**Mean nearest-neighbour distances in crystals that contain zirconium, computed values**

Calculated values only: mean nearest-neighbour distances of 21 crystals that contain zirconium, obtained with the unnamed plane-wave code at the PBEsol level. Mean atomic masses come from the formulas, not from the calculations.

| crystal | structure | mean atomic mass (u) | mean nearest-neighbour distance (Å) |
|---|---|---|---|
| ZrVMo2 | P2/m | 83.52 | 2.66 |
| ZrTaSi2 | P2_1/m | 82.09 | 2.54 |
| ZrTiIrMo | F-43m | 106.82 | 2.75 |
| Zr3Mn3Ir3SiGe2 | Imm2 | 99.04 | 2.63 |
| Zr2HfVN4 | Cmmm | 58.49 | 2.22 |
| ZrHf3Si8 | Cm | 70.95 | 2.55 |
| Zr2Hf2O | P4/mmm | 111.09 | 2.42 |
| La3LuZr4O14 | R-3m | 53.66 | 2.13 |
| ZrMo3N4 | P-6m2 | 54.39 | 2.18 |
| Zr3HfSi4 | Pmmm | 70.56 | 2.73 |
| ZrNbC2 | P4/mmm | 52.04 | 2.27 |
| Zr3C2N | P6_322 | 51.95 | 2.31 |
| ZrTiPb2O6 | P4/mmm | 64.95 | 2.15 |
| ZrHf2GeO8 | Pmm2 | 54.07 | 2.00 |
| BaSrZrHfO6 | F-43m | 59.07 | 2.24 |
| ZrTiN2 | P4/nmm | 41.78 | 2.11 |
| BaSrZrSnO6 | P4/nmm | 53.09 | 2.22 |
| ZrTi | P-3m1 | 69.55 | 2.91 |
| ZrHf3Si4C8 | Cm | 52.20 | 1.95 |
| BaCaZr2O6 | Pm | 45.59 | 2.14 |
| Zr2Si2SeS | P4mm | 58.27 | 2.62 |

Crystals with a larger mean nearest-neighbour distance mostly have a higher mean atomic mass as well, though not in every case. Compare ZrTi with Zr2Hf2O. The mean nearest-neighbour distance of ZrTi is 2.91 Å, that of Zr2Hf2O 2.42 Å, and yet the mean atomic mass of ZrTi (69.55 u) is lower than that of Zr2Hf2O (111.09 u).

Compare Zr3C2N with ZrTiPb2O6 as well. The mean nearest-neighbour distance of Zr3C2N is larger (2.31 Å vs 2.15 Å), while the mean atomic mass of Zr3C2N is lower (51.95 u vs 64.95 u). Of all entries, ZrTi has the largest mean nearest-neighbour distance (2.91 Å) and ZrHf3Si4C8 the smallest (1.95 Å). With mean nearest-neighbour distances of 2.75 Å and 2.73 Å, ZrTiIrMo and Zr3HfSi4 are close, but their mean atomic masses of 106.82 u and 70.56 u are not.